**Calculated minimum direct gap, density and volume per atom of crystals of three elements**

For 8 crystals of three elements, minimum direct gap, density and volume per atom were calculated with VASP 6.6.1 at the MS0 level, and the results are collected below.

```
crystal     structure  minimum direct gap (eV)  density (g/cm³)  volume per atom (Å³)
Cd4Se3S         P-43m                    1.091              5.3                 28.09
ZrInAu   half-Heusler                    0.831             10.1                 22.17
Zn2HgS3           R3m                    1.105              5.4                 21.75
HfInAu   half-Heusler                    1.016             12.5                 21.63
TiInAu   half-Heusler                    1.044              9.7                 20.42
TiIrAs   half-Heusler                    0.790             10.3                 16.95
GeSiC2           P3m1                    3.771              4.7                 11.06
TiSiO4          I-4m2                    2.971              3.8                 10.12
```

Where the minimum direct gap is larger, the density is usually lower. Against this trend, Zn2HgS3 has a larger minimum direct gap than Cd4Se3S (1.105 eV and 1.091 eV), but its density of 5.4 g/cm³ is higher than the 5.3 g/cm³ of Cd4Se3S. Among these crystals, GeSiC2 has the largest minimum direct gap (3.771 eV) and TiIrAs the smallest (0.790 eV). For TiInAu 1.044 eV, ZrInAu 0.831 eV, HfInAu 1.016 eV, the minimum direct gap goes up at some steps and down at others as one element moves down its group.